### Net spin moments per atom of crystals of three elements

Using SIESTA 5.4.2, the net spin moments per atom were calculated at the RPBE level for 12 crystals of three elements, and the values are summarised in the following table. The structures were not relaxed in this step but had already been optimised with PBE. It should be borne in mind that the mean atomic mass is determined by the formula and not by the calculations.

```
crystal    structure  net moment per atom (μB)  mean atomic mass (u)
Mg5CuO6         P2/m                     0.083                 23.42
NaCrO2          C2/m                     0.000                 26.75
Fe3O2F4       Pmn2_1                     1.556                 30.61
Fe3CoB4           Pm                     0.449                 33.71
MnCdO3        I4/mcm                     0.000                 43.07
Al2CoCu        P-6m2                     0.209                 44.11
K2ReCl6        Fm-3m                     0.333                 53.01
CaIrO3          Cmcm                     0.101                 56.06
MnFePd          I4mm                     0.000                 72.40
CaFe4Sb12       Im-3                     0.113                101.45
BaFe4Sb12       Im-3                     0.111                107.17
FeCo2Pt2      I4/mmm                     1.425                112.77
```

The mean net spin moment per atom is 0.609 μB for the 6 crystals that contain iron and 0.121 μB for those that do not. The net spin moment per atom gives no useful indication of the mean atomic mass for the crystals listed here.